**Table: net spin moment per atom and formation energy of crystals of space group C2/m**

The following table covers 9 crystals of space group C2/m. It shows their calculated net spin moment per atom and formation energy, obtained with rVV10 in VASP 6.6.1. Unlike the other columns, the mean atomic mass was not computed. It is simply read off from the formula.

| crystal | net moment per atom (μB) | formation energy (eV/atom) | mean atomic mass (u) |
|---|---|---|---|
| VNi3Te8 | 0.2 | -0.161 | 104.0 |
| MnCoBr2Cl2 | 1.3 | -0.875 | 57.4 |
| MnFeCl4 | 1.5 | -1.040 | 42.1 |
| MnPS3 | 1.0 | -0.471 | 36.4 |
| VCr2Te4Se2 | 0.7 | -0.274 | 91.5 |
| MnNiBr2Cl2 | 1.2 | -0.902 | 57.4 |
| MnZnBr2Cl2 | 0.8 | -1.124 | 58.5 |
| CdFeBr4 | 0.7 | -0.874 | 81.3 |
| CoPS3 | 0.2 | -0.337 | 37.2 |

A useful pair is MnCoBr2Cl2 and CdFeBr4. Their formation energy is almost equal (-0.875 eV/atom and -0.874 eV/atom), but the net spin moment per atom is 1.3 μB for MnCoBr2Cl2 and 0.7 μB for CdFeBr4. Most crystals with a higher formation energy have a smaller net spin moment per atom. This is a tendency, not a strict rule. The tendency does not hold everywhere. Take MnCoBr2Cl2 and MnZnBr2Cl2. The formation energy of MnCoBr2Cl2 is -0.875 eV/atom and that of MnZnBr2Cl2 is -1.124 eV/atom, so MnCoBr2Cl2 has the higher formation energy. Even so, the net spin moment per atom of MnCoBr2Cl2 is larger than that of MnZnBr2Cl2, 1.3 μB compared with 0.8 μB. Of the crystals in the table, 5 contain manganese. These have a mean net spin moment per atom of 1.2 μB. The other crystals have a mean of 0.4 μB.